This entry records formation energy and mean nearest-neighbour distance for 12 crystals that contain antimony. None of the values are measured: each comes from an rSCAN calculation in VASP.

| crystal | formation energy (eV/atom) | mean nearest-neighbour distance (Å) |
|---|---|---|
| Al2GaInSb4 (R3m) | −0.2365 | 2.686 |
| NiSb (rock salt) | 0.0433 | 2.608 |
| SiSb2 (Pa-3) | 0.2812 | 2.783 |
| InAlSb2 (P3m1) | −0.2330 | 2.719 |
| In4SbAs3 (P-43m) | −0.3288 | 2.683 |
| Al3GaSb2As2 (R3m) | −0.3718 | 2.518 |
| AlGaSbAs (R3m) | −0.3339 | 2.519 |
| NiSb (NiAs type) | −0.2595 | 2.583 |
| GeSb2Te4 (I-4m2) | 0.0158 | 3.014 |
| Al4Sb3As (P-43m) | −0.3387 | 2.571 |
| Ga3SbAs2 (P3m1) | −0.3499 | 2.486 |
| GaIn2Sb2P (P3m1) | −0.2356 | 2.621 |

Formation energy and mean nearest-neighbour distance broadly go together here: a higher formation energy usually comes with a larger mean nearest-neighbour distance. It does not hold for NiSb (rock salt) against Al2GaInSb4: formation energy 0.0433 eV/atom against −0.2365 eV/atom, but mean nearest-neighbour distance 2.608 Å against 2.686 Å, so the mean nearest-neighbour distance of NiSb (rock salt) is smaller.

A caution: some of these crystals exist only on paper, and calculations like these cannot show whether they can be made.